### Table of elastic constant C11 and formation energy for crystals of space group P3m1

We ran PBE calculations in SIESTA for 8 crystals of space group P3m1 and report their elastic constant C11 and formation energy in the following table.

```
crystal,C11 (GPa),formation energy (eV/atom)
YScN2,179.2,-1.90
VWCO,273.3,-0.57
AlGaPN,151.3,-0.44
MgGeSbN,110.1,-0.17
PdPtBiSb,125.3,-0.29
AlGa2AsP2,139.1,-0.46
V2GeSn,86.5,0.39
YScAlN3,353.3,-1.68
```

In most cases, the crystal with the higher elastic constant C11 has the lower formation energy. An example that does not fit is VWCO, whose elastic constant C11 (273.3 GPa) is higher than that of YScN2 (179.2 GPa), although its formation energy (−0.57 eV/atom) is higher than that of YScN2 (−1.90 eV/atom). The mean formation energy is −1.05 eV/atom among the 4 crystals that contain nitrogen and −0.23 eV/atom among all others.